### Computed values: ionisation energy, band gap and electron affinity of sheets that contain oxygen

Here we look at 7 sheets that contain oxygen. For each one, the table gives the ionisation energy, band gap and electron affinity as calculated with LDA using GPAW. For the geometry, the structures were taken as relaxed earlier with PBEsol.

| crystal | ionisation energy (eV) | band gap (eV) | electron affinity (eV) |
|---|---|---|---|
| ZrTiSeS2O3 | 5.209 | 0.41 | 4.8 |
| SrBiO2F | 5.030 | 1.39 | 3.6 |
| Sn3SO6 | 5.824 | 2.18 | 3.6 |
| Pb3SO6 | 6.085 | 2.63 | 3.5 |
| PbO | 4.963 | 2.62 | 2.3 |
| Sr3SO6 | 4.562 | 2.53 | 2.0 |
| Ba3SO6 | 4.705 | 2.96 | 1.7 |

Next, compare electron affinity and band gap. In this table, a larger electron affinity usually goes along with a smaller band gap. Looking closely, Pb3SO6 and Sr3SO6 do not fit the pattern. The electron affinity is 3.5 eV for Pb3SO6 and 2.0 eV for Sr3SO6, while the band gap is 2.63 eV for Pb3SO6 and 2.53 eV for Sr3SO6, so the band gap of Pb3SO6 is larger. Looking down the column, ZrTiSeS2O3 has the largest electron affinity in the table (4.8 eV), while Ba3SO6 has the smallest (1.7 eV).